### Bulk modulus, mean nearest-neighbour distance, Young's modulus and band gap across crystals that contain oxygen

Below are 12 crystals that contain oxygen. The bulk modulus, mean nearest-neighbour distance, Young's modulus and band gap shown for them are rVV10 results from the unnamed code.

| crystal | structure | bulk modulus (GPa) | mean nearest-neighbour distance (Å) | Young's modulus (GPa) | band gap (eV) |
|---|---|---|---|---|---|
| AuO2 | Cmcm | 49.2 | 2.0120 | 67.4 | 0.00 |
| Nb2S3O | Pm | 51.3 | 2.2925 | 67.0 | 0.00 |
| MoO3 | Pnma | 56.7 | 1.7773 | 103.5 | 1.85 |
| WMoO6 | P2_1/m | 64.6 | 1.7911 | 116.2 | 1.35 |
| WMoO6 | Pmc2_1 | 65.0 | 1.7911 | 116.6 | 1.46 |
| Pt2SeSO2 | Pm | 82.3 | 2.2755 | 113.1 | 0.32 |
| PtTeO | P3m1 | 98.1 | 2.4581 | 44.7 | 0.00 |
| W3MoO8 | P-6m2 | 110.1 | 2.0633 | 150.8 | 0.25 |
| Ba2TiSnO6 | P4/mmm | 151.3 | 2.1920 | 239.9 | 1.68 |
| GeSnO4 | Cmmm | 187.6 | 1.9587 | 240.9 | 0.41 |
| SiGeSn2O8 | Immm | 202.4 | 1.8851 | 264.0 | 0.93 |
| SnSiO4 | Cmmm | 220.6 | 1.8574 | 300.5 | 1.63 |

In the table, PtTeO has the largest mean nearest-neighbour distance. That value is 2.4581 Å. At the other end sits MoO3, with 1.7773 Å. The mean nearest-neighbour distance and the band gap tend to go opposite ways. A larger mean nearest-neighbour distance usually comes with a smaller band gap. There can be exceptions. Not every pair follows this. For Ba2TiSnO6, the mean nearest-neighbour distance is 2.1920 Å, above the 1.8851 Å of SiGeSn2O8. But the band gap of Ba2TiSnO6 is 1.68 eV, which is larger than the 0.93 eV of SiGeSn2O8.